Density and mean nearest-neighbour distance in a set of crystals that contain zinc

This entry holds the density and mean nearest-neighbour distance of 18 crystals that contain zinc, as calculated with PET-OMAD-S in UPET. The mean atomic masses were worked out from the formulas alone.

```
crystal          structure  mean atomic mass (u)  density (g/cm³)  mean nearest-neighbour distance (Å)
Zn5Se4S              I-4m2                    67            5.163                                2.407
ZnAu             CsCl type                   131           14.268                                2.707
Zn5CdO6               Pmm2                    45            5.969                                1.985
ZnIn4HgS8            F-43m                    70            5.274                                2.492
MgZn3Te4             I-42m                    91            5.179                                2.651
ZnCd3Te4              P3m1                   114            5.800                                2.745
ZnHgSn2O6               R3                    60            8.088                                2.069
CaZn3Se4              Amm2                    69            4.361                                2.476
MgZnTe2              P-4m2                    86            4.680                                2.681
Zn2Bi             P6_3/mmc                   113            9.000                                2.845
Zn4TeS3              P-43m                    61            4.739                                2.378
ZnN            zinc blende                    40            5.739                                1.954
Zn3Cd3TeSe3S2         P31m                    80            5.343                                2.448
ZnHgSnSe3S              P1                    93            5.963                                2.429
Zn2Hg2Te2SeS          Pmm2                   112            6.835                                2.515
ZnGaN2               P-4m2                    41            5.867                                1.945
TiZnIr2             P4/mmm                   124           14.870                                2.628
MgZn5O6               P3m1                    37            5.232                                1.971
```

- On the whole, the mean nearest-neighbour distance rises with the mean atomic mass: where the mean atomic mass is higher, the mean nearest-neighbour distance is mostly larger too.
- Compare ZnHgSnSe3S and ZnIn4HgS8: mean atomic mass 93 u and 70 u, mean nearest-neighbour distance 2.429 Å and 2.492 Å. Here the crystal with the higher mean atomic mass has the smaller mean nearest-neighbour distance, against the trend.
- Zn2Hg2Te2SeS and MgZnTe2 form another exception: Zn2Hg2Te2SeS has the higher mean atomic mass (112 u against 86 u), yet its mean nearest-neighbour distance, 2.515 Å, is smaller than the 2.681 Å of MgZnTe2.
- The largest mean nearest-neighbour distance in the table belongs to Zn2Bi (2.845 Å), the smallest to ZnGaN2 (1.945 Å).